Below are the minimum direct gaps of 13 crystals that contain gallium, obtained from PBE+D3 calculations in CP2K. Before these calculations, the geometries were relaxed with PBE+D3(BJ). The mean atomic mass is independent of the calculations, being determined by the formula.

| crystal | structure | mean atomic mass (u) | minimum direct gap (eV) |
|---|---|---|---|
| GaIn2Se2S | Cm | 82 | 0.591 |
| Ga3InTe4 | P3m1 | 104 | 0.245 |
| Ga3InTeSe3 | P3m1 | 86 | 0.224 |
| GaInS2 | P-3m1 | 62 | 0.960 |
| GaTe | C2/m | 99 | 0.761 |
| GaSe | P6_3/mmc | 74 | 0.788 |
| GaIn3Se4 | P3m1 | 91 | 0.319 |
| Al3Ga5Se8 | P3m1 | 66 | 1.189 |
| GaInSe2 | P3m1 | 86 | 0.327 |
| Ga3InS4 | P3m1 | 57 | 1.181 |
| Ga3InSe4 | P3m1 | 80 | 0.508 |
| Ga2SeS | Cm | 63 | 1.118 |
| Ga2SeS | R3m | 63 | 1.043 |

Ordered by mean atomic mass, the crystals fall roughly into the reverse order of minimum direct gap. Compared with GaInS2, Al3Ga5Se8 has a higher mean atomic mass (66 u against 62 u) but a larger minimum direct gap (1.189 eV against 0.960 eV), contrary to the trend. Among these crystals, the minimum direct gap is largest for Al3Ga5Se8 (1.189 eV) and smallest for Ga3InTeSe3 (0.224 eV). Of the crystals listed, 8 contain indium. Their minimum direct gap averages 0.544 eV, that of the others 0.980 eV. Along the series Ga3InS4 1.181 eV, Ga3InSe4 0.508 eV, Ga3InTe4 0.245 eV, only one element changes, moving down a group, and the minimum direct gap falls at each step.